Crystals of three elements: elastic constant C44, longitudinal speed of sound, maximum zone-centre phonon frequency without LO shift and minimum optical phonon frequency

We calculated the elastic constant C44, longitudinal speed of sound, maximum zone-centre phonon frequency without LO shift and minimum optical phonon frequency of 11 crystals of three elements. The method was MACE-MPA-0, and the program was MACE 0.3.16.

| crystal | structure | C44 (GPa) | longitudinal speed of sound (km/s) | max. phonon at Γ, no LO shift (cm⁻¹) | min. optical phonon at Γ (cm⁻¹) |
|---|---|---|---|---|---|
| TiAlNi2 | Heusler | 92.4 | 6.042 | 289 | 132.72 |
| TiMo3N4 | P-3m1 | 160.4 | 8.820 | 589 | 107.08 |
| Al2TeS | P4/mmm | 15.7 | 4.546 | 247 | -204.82 |
| BaMgS2 | R-3m | 28.8 | 4.633 | 258 | 103.94 |
| GeSnS2 | R-3m | 41.2 | 4.602 | 235 | -56.00 |
| ErNi4Ag | F-43m | 72.8 | 4.790 | 277 | 116.89 |
| VMo3N4 | P-3m1 | 182.6 | 8.832 | 601 | 113.01 |
| SrAlSn | P6_3/mmc | 32.4 | 4.249 | 271 | 40.33 |
| CoRuSi2 | P4/mmm | 78.0 | 7.028 | 391 | 121.25 |
| SrZnO2 | P4/mmm | 57.4 | 5.849 | 454 | -227.90 |
| InPb2N | P6_3/mmc | 5.7 | 2.296 | 172 | 10.08 |

Crystals with a higher longitudinal speed of sound mostly have a higher elastic constant C44 as well. There are exceptions. Among the departures from this tendency is Al2TeS. Its longitudinal speed of sound of 4.546 km/s exceeds the 4.249 km/s of SrAlSn, whereas its elastic constant C44 (15.7 GPa) is lower than the 32.4 GPa found for SrAlSn. A negative value in this table marks an imaginary phonon frequency. An imaginary frequency means that the structure is not stable in this form.